The table below lists electron affinity, band gap and ionisation energy for 12 films with (100) faces. All values were calculated with HSE06@PBE in GPAW. The input structures had already been relaxed using r2SCAN.

```
crystal        crystal structure              film  electron affinity (eV)  band gap (eV)  ionisation energy (eV)
Al2O3(100)                  C2/m            11.6 Å                     2.0          6.277                   8.249
BSbO4(100)                   I-4             7.2 Å                     3.2          4.677                   7.858
LiC(100)                    Immm             9.1 Å                     2.2          4.661                   6.892
ZrO2(100)               P4_2/nmc             5.4 Å                     1.5          4.412                   5.932
ZrSO(100)                 P4/nmm             7.2 Å                     3.4          2.978                   6.421
Mg2SeS(100)                 Pmmn             3.8 Å                     3.2          2.897                   6.052
Cd2SeS(100)               Pmn2_1             6.3 Å                     3.9          2.425                   6.361
CdHgS2(100)               Pca2_1            10.8 Å                     4.5          1.921                   6.410
Cs2PdI6(100)              I4/mmm            13.8 Å                     5.1          1.467                   6.593
LaHS(100)                 P4/nmm            16.3 Å                     2.7          1.423                   4.153
SiGe2(100)                  C2/m  17.8 Å, H-capped                     3.3          1.342                   4.619
AlGa4As5(100)               Imm2             6.0 Å                     4.6          0.883                   5.480
```

The ionisation energy of Al2O3(100) is the highest in the set (8.249 eV). The ionisation energy of LaHS(100) is the lowest (4.153 eV). Crystals with a higher ionisation energy mostly have a larger band gap as well. Cs2PdI6(100) and ZrO2(100) do not fit. With 6.593 eV against 5.932 eV, Cs2PdI6(100) has the higher ionisation energy. Its band gap, 1.467 eV, is nonetheless smaller than that of ZrO2(100), 4.412 eV.